## Computed distance to the site's neighbours and change in volume per atom for a set of point defects in crystals that contain actinium

The table lists the distance to the site's neighbours and change in volume per atom of 9 point defects in crystals that contain actinium, calculated with r2SCAN in the unnamed plane-wave code.

| crystal | crystal structure | defect | mean distance to neighbours (Å) | change in volume (%) |
|---|---|---|---|---|
| AcH2 | fluorite | F-doped, cell of 48 atoms | 2.61 | 0.2 |
| AcBa3 | P6_3/mmc | Sr-doped, cell of 24 atoms | 4.32 | -0.6 |
| Ac | fcc | 12.5% Cs | 4.07 | 3.5 |
| AcCl3 | P6_3/m | 16.7% Sr | 3.06 | -0.2 |
| AcN | wurtzite | 8.33% Si | 3.01 | 3.9 |
| Ac4LiHgGe2 | R-3m | Zn-doped, cell of 32 atoms | 3.29 | -0.7 |
| Ac2BrClO2 | P4mm | Se-doped, cell of 24 atoms | 3.67 | 1.4 |
| Ac2ZnPb | Heusler | Sr-doped, cell of 32 atoms | 3.52 | -0.1 |
| Ac3In | P6_3/mmc | Ba-doped, cell of 24 atoms | 3.85 | 0.5 |

Change in volume per atom does not follow distance to the site's neighbours in any clear way across these crystals. Compare AcCl3 with 16.7% Sr and AcN with 8.33% Si: distance to the site's neighbours 3.06 Å and 3.01 Å, change in volume per atom -0.2 % and 3.9 %. Similar in one, clearly apart in the other.